**Substitution energy and distance to the site's neighbours for a set of bromine-doped crystals**

Shown below are 9 bromine-doped crystals with their substitution energy and distance to the site's neighbours. All values were calculated with PBEsol using GPAW.

| crystal | crystal structure | defect | substitution energy (eV) | mean distance to neighbours (Å) |
|---|---|---|---|---|
| TaInS2 | P-6m2 | Br-doped, cell of 36 atoms | 0.642 | 2.61 |
| MoS2 | – | Br-doped, sheet, cell of 36 atoms | 1.653 | 2.64 |
| LiGaSe2 | Pna2_1 | Br-doped, cell of 32 atoms | 0.762 | 2.65 |
| GaS | – | Br-doped, sheet, cell of 36 atoms | 1.578 | 2.69 |
| ZnCdSeS | P3m1 | Br-doped, cell of 36 atoms | 0.578 | 2.76 |
| MgZnCdS3 | P3m1 | Br-doped, cell of 24 atoms | 0.321 | 2.77 |
| Mn2SeS | R-3m | Br-doped, cell of 28 atoms | 0.213 | 2.86 |
| GeBi2Te2S2 | – | Br-doped, sheet, cell of 28 atoms | 0.364 | 3.13 |
| SnTe | rock salt | Br-doped, cell of 32 atoms | −0.026 | 3.20 |

The substitution energy and the distance to the site's neighbours broadly move in opposite directions: where the substitution energy is higher, the distance to the site's neighbours is mostly smaller. Br-doped GaS and Br-doped TaInS2 go against this tendency. The substitution energy of Br-doped GaS is higher (1.578 eV against 0.642 eV), while its distance to the site's neighbours is larger: 2.69 Å against 2.61 Å. The distance to the site's neighbours ranges from 2.61 Å for Br-doped TaInS2 to 3.20 Å for Br-doped SnTe. The defects are neutral, and their energies are for atoms exchanged with the pure elements.